This table holds calculated volume per atom and density for 12 crystals of two elements. The method was PBE, run in VASP. The column of mean atomic mass is not output of the calculations. It is taken from the formula.

| crystal | structure | mean atomic mass (u) | volume per atom (Å³) | density (g/cm³) |
|---|---|---|---|---|
| MoPb3 | Cu3Au type | 179.39 | 25.7 | 11.61 |
| BaHf | WC type | 157.91 | 31.7 | 8.26 |
| Ba3Sc | Cu3Au type | 114.24 | 49.2 | 3.86 |
| GaCd | Fd-3m | 91.07 | 21.7 | 6.97 |
| Li5Au3 | Im-3m | 78.20 | 15.3 | 8.48 |
| BeRu3 | Cu3Au type | 78.06 | 12.8 | 10.10 |
| Be2Cd | rutile | 43.48 | 17.1 | 4.23 |
| Al5Cl | F-43m | 28.39 | 19.5 | 2.41 |
| NaP2 | C2/m | 28.31 | 20.8 | 2.27 |
| Mg4S | P-3m1 | 25.86 | 22.4 | 1.91 |
| NaH2 | P3m1 | 8.34 | 12.4 | 1.11 |
| LiH | NiAs type | 3.97 | 7.3 | 0.90 |

In density, MoPb3 leads the table with 11.61 g/cm³. LiH comes last with 0.90 g/cm³. Crystals with a higher density mostly have a higher mean atomic mass as well. Check BeRu3 and Ba3Sc for yourself. BeRu3 has the higher density (10.10 g/cm³, against 3.86 g/cm³ for Ba3Sc), yet its mean atomic mass (78.06 u) is lower than that of Ba3Sc (114.24 u). Ba3Sc has the heavier atoms, yet it is the less dense of the two. Its atoms take up more room: 49.2 Å³ per atom against 12.8 Å³ for BeRu3. That accounts for it, since density is mean atomic mass over volume per atom.